### Table: change in volume per atom, substitution energy and distance to the site's neighbours for platinum-doped crystals that contain cobalt

What follows are 11 platinum-doped crystals that contain cobalt with their change in volume per atom, substitution energy and distance to the site's neighbours. Every value comes from our own MACE-MPA-0 calculations in MACE 0.3.16.

```
crystal      crystal structure                      defect  change in volume (%)  substitution energy (eV)  mean distance to neighbours (Å)
Co3NiSi8                  Pmmm  Pt-doped, cell of 24 atoms                 2.803                      0.40                             2.49
CoNi3Si8                 Pm-3m  Pt-doped, cell of 24 atoms                 2.693                      0.17                             2.48
CoNiSi4                 P4/mmm  Pt-doped, cell of 24 atoms                 2.490                      0.22                             2.48
CoSi                     P2_13  Pt-doped, cell of 32 atoms                 2.180                      0.77                             2.61
HfCo2              cubic Laves  Pt-doped, cell of 24 atoms                 1.933                     −0.93                             2.55
Co                         hcp  Pt-doped, cell of 36 atoms                 1.619                     −0.12                             2.55
V3Co                     Pm-3n  Pt-doped, cell of 32 atoms                 1.468                     −0.91                             2.63
SrCo2As2                I4/mmm  Pt-doped, cell of 25 atoms                 1.345                     −0.05                             2.50
Al6CoCu2Ag                P3m1  Pt-doped, cell of 30 atoms                 0.937                     −2.18                             2.69
Al10CoMo                   R-3  Pt-doped, cell of 48 atoms                 0.892                     −1.01                             2.79
Al6CoRh2Ru3               Cmmm  Pt-doped, cell of 48 atoms                 0.667                     −1.29                             2.66
```

No crystal in the table has a substitution energy above that of Pt-doped CoSi (0.77 eV) or below that of Pt-doped Al6CoCu2Ag (−2.18 eV). The substitution energy and the change in volume per atom mostly rise together here, with a few crystals out of step. An exception to watch for is Pt-doped SrCo2As2. Its substitution energy of −0.05 eV is above the −0.93 eV of Pt-doped HfCo2, and still its change in volume per atom (1.345 %) is smaller than that of Pt-doped HfCo2 (1.933 %). The defects are neutral, and their energies are for atoms exchanged with the pure elements.